### Calculated net spin moment per atom and density of states near the Fermi level of crystals of four elements

This table covers 7 crystals of four elements. Their net spin moment per atom and density of states near the Fermi level were calculated with PBEsol using the unnamed plane-wave code.

| crystal | structure | net moment per atom (μB) | DOS within 0.2 eV of the Fermi level (states/eV per atom) |
|---|---|---|---|
| AlFeNiIr | Pmmm | 0.876 | 0.87 |
| FeIrTeC | Pmn2_1 | 0.000 | 0.59 |
| Mn3In2Re3C2 | Pmmm | 0.683 | 0.83 |
| Mn2FeAuO6 | R3 | 0.100 | 0.34 |
| FeNi3PtRu3 | P-4m2 | 0.318 | 1.10 |
| HfCoNiSi2 | I-4m2 | 0.085 | 0.69 |
| CoNi2PtMo4 | P4/mmm | 0.138 | 0.80 |

Crystals with a larger net spin moment per atom tend to have a higher density of states near the Fermi level as well. Against the trend, AlFeNiIr combines a larger net spin moment per atom than FeNi3PtRu3 (0.876 μB versus 0.318 μB) with a lower density of states near the Fermi level (0.87 states/eV per atom versus 1.10 states/eV per atom).